For 14 crystals that contain tellurium, volume per atom and density were computed. The method was r2SCAN+rVV10, and the program was VASP. The table shows the results.

| crystal | structure | volume per atom (Å³) | density (g/cm³) |
|---|---|---|---|
| Nb3Ag2TeS6 | Amm2 | 19.63 | 5.741 |
| Ti2TeSe3 | P3m1 | 23.93 | 5.323 |
| PtMoTe4 | P2/m | 26.05 | 8.515 |
| SnTeS | P-6m2 | 26.54 | 5.805 |
| Ga2GeTe4 | R3m | 27.03 | 6.341 |
| TiTe2 | CdI2 type | 27.41 | 6.120 |
| Zr2Te3Se | P3m1 | 29.81 | 5.981 |
| Ge3Bi2Te6 | R3m | 30.58 | 6.919 |
| GeTe | P3m1 | 30.69 | 5.417 |
| Cd3Te2Se | Imm2 | 32.53 | 5.712 |
| ZnPbTeSe | P3m1 | 33.19 | 5.993 |
| MgTe | R3m | 33.38 | 3.779 |
| PbTe | Cmcm | 33.97 | 8.184 |
| AgBiTe2 | R3m | 37.17 | 6.388 |

The density is highest for PtMoTe4 (8.515 g/cm³) and lowest for MgTe (3.779 g/cm³). The volume per atom varies without clear relation to the density. Mean atomic mass (u) divided by volume per atom (Å³) gives the density. A factor of 1.6605 turns this into g/cm³. The density is almost equal for Nb3Ag2TeS6 (5.741 g/cm³) and Cd3Te2Se (5.712 g/cm³). The volume per atom is not: 19.63 Å³ for Nb3Ag2TeS6, 32.53 Å³ for Cd3Te2Se.